**Computed lattice parameter a and Young's modulus for crystals of space group P31m that contain arsenic**

Table 1 lists the lattice parameter a and Young's modulus of 11 crystals of space group P31m that contain arsenic, calculated at the PET-MAD-S 1.6 level with UPET.

```
crystal       a (Å)  Young's modulus (GPa)
Ga5SbAs6     7.1675                   36.9
Sc2AlGa3As6  7.1493                   52.3
ScAl2Ga3As6  7.0571                   73.7
Al6Sb3As2P   7.1938                   82.7
Al6Sb3AsP2   7.1485                   84.0
Al6Sb2As3P   7.1002                   91.0
Ga6SbAs5     7.0133                   96.8
Al5GaAs6     6.9395                   99.5
AlGa5As6     6.9236                  100.0
Ga6As5N      6.6780                  117.0
Ga6AsN5      5.7482                  224.4
```

There is a clear tendency for the lattice parameter a to be smaller in crystals whose Young's modulus is higher. For Al6Sb3As2P and Sc2AlGa3As6, the trend does not hold: the Young's modulus is 82.7 GPa for Al6Sb3As2P and 52.3 GPa for Sc2AlGa3As6, whereas the lattice parameter a is 7.1938 Å and 7.1493 Å, respectively, so the lattice parameter a of Al6Sb3As2P is larger. The lattice parameter a ranges from 5.7482 Å for Ga6AsN5 to 7.1938 Å for Al6Sb3As2P. A mean lattice parameter a of 7.0731 Å is found for the 7 crystals that contain aluminium, and one of 6.6517 Å for all others.